This table covers 10 crystals of three elements. Their density, net spin moment per atom and elastic constant C12 were calculated with PBE using the unnamed plane-wave code.

| crystal | structure | density (g/cm³) | net moment per atom (μB) | C12 (GPa) |
|---|---|---|---|---|
| MnCoO3 | R-3 | 5.6 | 0.00 | 122.8 |
| HfVO4 | I4_1md | 7.1 | 0.17 | 31.4 |
| CoW2Si | F-43m | 13.5 | 0.22 | 218.0 |
| YVO3 | cubic perovskite | 5.6 | 0.23 | 93.5 |
| Al2CoPt | Heusler | 9.6 | 0.27 | 141.6 |
| HfNiO3 | R-3 | 8.2 | 0.40 | 156.0 |
| SrRuO3 | cubic perovskite | 6.3 | 0.41 | 90.5 |
| Fe2Ni9Pt | P-3m1 | 10.0 | 0.98 | 136.1 |
| MnNi2Sb | Heusler | 8.8 | 1.01 | 138.4 |
| MnCdTe2 | R3m | 5.2 | 1.25 | 29.9 |

In this set the elastic constant C12 is highest for CoW2Si (218.0 GPa) and lowest for MnCdTe2 (29.9 GPa). A higher density goes, on the whole, with a higher elastic constant C12. Against the trend, Fe2Ni9Pt combines a higher density than HfNiO3 (10.0 g/cm³ versus 8.2 g/cm³) with a lower elastic constant C12 (136.1 GPa versus 156.0 GPa). Averaged over the 3 crystals that contain cobalt, the elastic constant C12 is 160.8 GPa, against 96.5 GPa for the rest.